## Formation energy and mean nearest-neighbour distance in a set of crystals that contain arsenic

We calculated the formation energy and mean nearest-neighbour distance of 15 crystals that contain arsenic with PBE in VASP, and the table collects the results.

```
crystal                 formation energy (eV/atom)  mean nearest-neighbour distance (Å)
AlB4SbAs4 (Cm)                                0.08                                 2.14
Al5As2P2N (R3m)                              -0.49                                 2.26
V6AlAs (Pm-3)                                -0.30                                 2.43
Ga4SbAs2P (Pmm2)                             -0.29                                 2.47
HfRh3Ir3As4 (Amm2)                           -0.37                                 2.47
AlGaIn2SbAs3 (R3m)                           -0.24                                 2.56
AlGa5Sb4As2 (C2)                             -0.22                                 2.57
GaSb2AsP2 (Imm2)                              0.18                                 2.58
Ga5InSb5As (Cm)                              -0.16                                 2.64
Ag6AsP (P-6m2)                                0.13                                 2.65
Sn3As4 (P6_3/m)                               0.15                                 2.68
Mg2CuAgAs2 (P-4m2)                           -0.30                                 2.69
Sr4Pd8BiSbAs4P2 (I4mm)                       -0.73                                 2.71
Mg2Sn2As3 (R3m)                              -0.21                                 2.75
RbCd2AsSe (I-4m2)                            -0.46                                 2.79
```

No clear link between formation energy and mean nearest-neighbour distance can be seen in these values. Of all entries, RbCd2AsSe has the largest mean nearest-neighbour distance (2.79 Å) and AlB4SbAs4 has the smallest (2.14 Å).